This table gives the transverse speed of sound, bulk modulus and volume per atom of 16 crystals of three elements as calculated with PBE in the unnamed plane-wave code.

```
crystal           structure  transverse speed of sound (km/s)  bulk modulus (GPa)  volume per atom (Å³)
MnNiO3                  R-3                               4.2              191.47                   9.4
Sc3Ga2N5               Immm                               4.3              199.18                  10.8
NbCrO4                 Cmmm                               4.4              208.76                  11.0
LaAlO3     cubic perovskite                               4.5              191.87                  11.1
ZrTiC2               P4/mmm                               5.4              228.85                  11.7
AlGa3Co4              Im-3m                               3.0              178.78                  11.9
Al2RhRu             Heusler                               3.8              201.40                  13.5
NbSbO4                 Pnna                               2.0               71.65                  14.3
LiReO4                Fd-3m                               1.5               34.09                  14.3
WSiGe                P4/mmm                               3.8              194.35                  14.5
LiZnP          half-Heusler                               3.8               63.89                  15.8
GeSn5N8                  Pm                               2.5               83.08                  16.2
CaMnS2             I4_1/amd                               3.3               66.25                  20.1
Cu3Au5Sn8              C2/m                               1.6               74.90                  22.1
CdPbSe2                R-3m                               1.7               53.37                  26.6
GaAlSb2                 R3m                               2.5               46.95                  30.1
```

In the transverse speed of sound column, the top value is found for ZrTiC2 and the bottom value for LiReO4, 5.4 km/s and 1.5 km/s respectively. As a rule, where the transverse speed of sound is higher, the bulk modulus is higher too. Compare LiZnP with GeSn5N8: although LiZnP has the higher transverse speed of sound, 3.8 km/s as opposed to 2.5 km/s, its bulk modulus (63.89 GPa) is lower than that of GeSn5N8 (83.08 GPa).